A table of density of states near the Fermi level and density for crystals that contain platinum

Below you will find 14 crystals that contain platinum. Their density of states near the Fermi level and density were calculated with revPBE, and SIESTA was the program used. Strictly speaking, the mean atomic mass is not a result of these calculations but a value that follows from the formula.

| crystal | structure | DOS within 0.2 eV of the Fermi level (states/eV per atom) | density (g/cm³) | mean atomic mass (u) |
|---|---|---|---|---|
| NiPtRuSi6 | Imm2 | 0.27 | 6.4 | 58 |
| CoNi2PtSi4 | Pm | 0.32 | 7.7 | 60 |
| CoPdPt2Si4 | Pm | 0.29 | 9.5 | 83 |
| PdPtSi2 | Pmn2_1 | 0.25 | 9.6 | 89 |
| NiPtSiGe | Pmn2_1 | 0.34 | 9.8 | 89 |
| LuNiPtSi2 | I4mm | 0.43 | 9.9 | 97 |
| AlNiAgPt | F-43m | 0.55 | 10.8 | 97 |
| SrYPt4C4 | F222 | 0.48 | 11.2 | 100 |
| AlAgPtRu | F-43m | 0.95 | 11.5 | 108 |
| PtSi | Pnma | 0.25 | 11.9 | 112 |
| Cu3Pt | Cu3Au type | 0.41 | 12.1 | 96 |
| Ni3Pt | Cu3Au type | 1.63 | 12.3 | 93 |
| PtRu2 | C2/c | 1.09 | 15.1 | 132 |
| FePt3 | Cu3Au type | 0.99 | 17.5 | 160 |

Next, compare mean atomic mass and density. In this table, a higher mean atomic mass usually goes along with a higher density. Not every pair follows it. Compare SrYPt4C4 and Ni3Pt: the mean atomic mass of SrYPt4C4 is 100 u, that of Ni3Pt is 93 u, but for the density we find 11.2 g/cm³ for SrYPt4C4 and 12.3 g/cm³ for Ni3Pt, so the density of SrYPt4C4 is lower. Although the atoms of SrYPt4C4 are heavier than those of Ni3Pt, they take up more room (14.84 Å³ against 12.50 Å³ per atom). Density is mean atomic mass over volume per atom, and here the larger volume outweighs the larger mass, so SrYPt4C4 is less dense. Among these crystals, FePt3 has the highest density (17.5 g/cm³). The lowest value, 6.4 g/cm³, is found for NiPtRuSi6.